Minimum direct gap and effective electron mass of crystals that contain molybdenum

For 6 crystals that contain molybdenum, the table gives the minimum direct gap and effective electron mass as calculated with PBE in CP2K. The calculations start from structures relaxed with rVV10. Unlike the other columns, the mean atomic mass comes directly from the formula rather than from the calculations.

| crystal | mean atomic mass (u) | minimum direct gap (eV) | electron mass (mₑ) |
|---|---|---|---|
| WMo3Te4Se4 (Imm2) | 108 | 1.0 | 0.6 |
| WMoO6 (P2_1/m) | 47 | 2.2 | 0.6 |
| WMo3Te6Se2 (Imm2) | 116 | 0.7 | 0.8 |
| WMoTe4 (P-6m2) | 132 | 0.8 | 0.8 |
| CrMo3O12 (Pm) | 33 | 1.3 | 1.6 |
| CrMoO6 (P2_1/m) | 30 | 1.6 | 1.8 |

The minimum direct gap mostly decreases as the mean atomic mass increases: a higher mean atomic mass usually comes with a smaller minimum direct gap. Compared with CrMo3O12, WMoO6 has a higher mean atomic mass (47 u against 33 u) but a larger minimum direct gap (2.2 eV against 1.3 eV), contrary to the trend. Crystals that contain tellurium, 3 in number, reach a mean minimum direct gap of 0.8 eV, while the others reach 1.7 eV. Of all crystals listed, WMoO6 shows the largest minimum direct gap, at 2.2 eV, while WMo3Te6Se2 shows the smallest, at 0.7 eV.